Listed: maximum zone-centre phonon frequency without LO shift, electron mean free path at 300 K, c-axis phonon-limited resistivity at 300 K and mean nearest-neighbour distance of 14 crystals of space group P4/mmm. All values were calculated with PBEsol in the unnamed plane-wave code.

| crystal | max. phonon at Γ, no LO shift (cm⁻¹) | electron mean free path at 300 K (nm) | c-axis phonon-limited resistivity at 300 K (μΩ cm) | mean nearest-neighbour distance (Å) |
|---|---|---|---|---|
| TiTaNb2C4 | 618.3 | 5 | 15.7 | 2.207 |
| CoMoSi4 | 517.5 | 6 | 41.9 | 2.387 |
| Nb2RuMo | 261.9 | 15 | 14.0 | 2.738 |
| Al3Ni2Ag | 355.7 | 17 | 8.0 | 2.523 |
| Ta2AlCu | 309.3 | 5 | 57.1 | 2.746 |
| HfTaCN | 608.9 | 5 | 15.4 | 2.231 |
| Ta2NbMo3 | 255.7 | 16 | 5.1 | 2.765 |
| InCuAu2 | 162.4 | 9 | 10.0 | 2.836 |
| AlCo2W | 359.7 | 16 | 7.1 | 2.475 |
| Ti2AlMo | 315.7 | 5 | 39.1 | 2.708 |
| BaNaTa2O6 | 776.1 | 18 | 11.9 | 2.171 |
| Ti2NiMo | 309.0 | 4 | 36.1 | 2.642 |
| HfTiCO | 582.3 | 5 | 24.2 | 2.191 |
| Ta2VMo3 | 302.0 | 13 | 6.0 | 2.711 |

As a rule, the electron mean free path at 300 K falls as the c-axis phonon-limited resistivity at 300 K rises in this table. Against the tendency, the electron mean free path at 300 K of BaNaTa2O6 is longer than that of Ta2VMo3 (18 nm against 13 nm), although BaNaTa2O6 has the higher c-axis phonon-limited resistivity at 300 K (11.9 μΩ cm against 6.0 μΩ cm). The electron mean free path at 300 K of BaNaTa2O6, 18 nm, is the longest electron mean free path at 300 K in the table. At the other end stands Ti2NiMo with 4 nm.